For 13 films with (110) faces we calculated the density of states near the Fermi level and surface energy with PBE, using FLEUR MaX-R8.1, and the results are collected in the table below.

| crystal | crystal structure | film | DOS within 0.2 eV of the Fermi level (states/eV per atom) | surface energy (J/m²) |
|---|---|---|---|---|
| CoMo2S4(110) | C2/m | 9.2 Å | 0.6 | 0.8 |
| Ni3Sn4(110) | C2/m | 7.8 Å | 0.7 | 1.0 |
| TiTaC2(110) | P4/mmm | 6.6 Å | 0.3 | 1.5 |
| MgHgS2(110) | P4/mmm | 16.3 Å | 0.2 | 0.2 |
| Au(110) | fcc | 13.3 Å | 0.3 | 0.9 |
| Al2CoRh(110) | P4/mmm | 6.2 Å | 0.6 | 2.0 |
| TiMnCo2(110) | Heusler | 6.2 Å | 0.9 | 2.3 |
| NbAlRu2(110) | P4/mmm | 4.4 Å | 1.0 | 2.2 |
| Sn(110) | fcc | 5.1 Å | 0.7 | 0.3 |
| Ta(110) | bcc | 18.8 Å | 1.4 | 2.3 |
| HfNbC2(110) | P4/mmm | 4.6 Å | 0.3 | 1.7 |
| Ir(110) | fcc | 5.5 Å | 1.8 | 3.0 |
| Pt(110) | fcc | 9.8 Å | 1.9 | 1.8 |

At one end of the range sits Ir(110), whose surface energy is 3.0 J/m², and at the other end sits MgHgS2(110), with 0.2 J/m². There is a general tendency for the density of states near the Fermi level to be higher where the surface energy is higher. HfNbC2(110) and Sn(110) go against this tendency: with a surface energy of 1.7 J/m², HfNbC2(110) exceeds Sn(110) (0.3 J/m²) in this respect, yet its density of states near the Fermi level, 0.3 states/eV per atom, is lower than that of Sn(110), 0.7 states/eV per atom.